**Gap between filled and empty levels and maximum atomic spin moment, tin-doped crystals**

Listed here are 8 tin-doped crystals and their gap between filled and empty levels and maximum atomic spin moment, each value calculated by GPAW with PBE.

```
crystal,crystal structure,defect,gap between filled and empty levels (eV),max. spin moment of an atom (μB)
AlN,wurtzite,"Sn-doped, cell of 36 atoms",0.00,0.140
Al2TeSe,–,"Sn-doped, sheet, cell of 36 atoms",0.00,0.036
TiCl3,–,"Sn-doped, sheet, cell of 32 atoms",0.06,0.739
NaAuF4,I4/mcm,"Sn-doped, cell of 24 atoms",0.70,0.584
Ti3MnO8,P6_3mc,"Sn-doped, cell of 24 atoms",1.72,2.751
LiAsF6,R-3,"Sn-doped, cell of 32 atoms",0.00,0.086
Al3BiO6,R3,"Sn-doped, cell of 40 atoms",0.27,0.263
LaVO4,I4_1/amd,"Sn-doped, cell of 36 atoms",0.00,0.077
```

A larger gap between filled and empty levels generally goes with a larger maximum atomic spin moment here, though not in every case. One exception: the gap between filled and empty levels of Sn-doped NaAuF4 is larger than that of Sn-doped TiCl3, 0.70 eV against 0.06 eV, yet its maximum atomic spin moment, 0.584 μB, is smaller than 0.739 μB. For the 3 crystals that contain oxygen, mean gap between filled and empty levels is 0.66 eV. For all others it is 0.15 eV.